Using GPAW with PBEsol, we obtained the electron affinity, ionisation energy and minimum direct gap of 8 films with (11-20) faces, listed below. The geometries used here come from earlier relaxations with LDA.

| crystal | crystal structure | film | electron affinity (eV) | ionisation energy (eV) | minimum direct gap (eV) |
|---|---|---|---|---|---|
| ZnCdO2(11-20) | R3m | 10.0 Å | 5.0 | 5.7 | 0.689 |
| InCuPI(11-20) | R3m | 6.2 Å | 4.1 | 4.8 | 0.749 |
| AlInSbP(11-20) | R3m | 8.4 Å | 3.9 | 4.9 | 1.101 |
| Cd2TeSe(11-20) | P3m1 | 11.0 Å | 4.1 | 5.4 | 1.307 |
| GaInSb2(11-20) | R3m | 4.4 Å | 3.6 | 4.7 | 1.407 |
| Ga2SbP(11-20) | R3m | 4.0 Å | 3.5 | 5.1 | 1.753 |
| CdPbTeSe(11-20) | R3m | 6.4 Å | 3.2 | 4.9 | 1.831 |
| Ga2AsP(11-20) | R3m | 3.9 Å | 3.8 | 5.4 | 1.912 |

As a general tendency, the electron affinity is smaller in crystals whose minimum direct gap is larger. Ga2AsP(11-20) and Ga2SbP(11-20) go against this trend: Ga2AsP(11-20) has the larger minimum direct gap of the two (1.912 eV against 1.753 eV), yet its electron affinity is larger (3.8 eV against 3.5 eV). The minimum direct gap ranges from 0.689 eV for ZnCdO2(11-20) to 1.912 eV for Ga2AsP(11-20). The 3 crystals that contain gallium have a mean minimum direct gap of 1.691 eV, compared with 1.135 eV for the rest.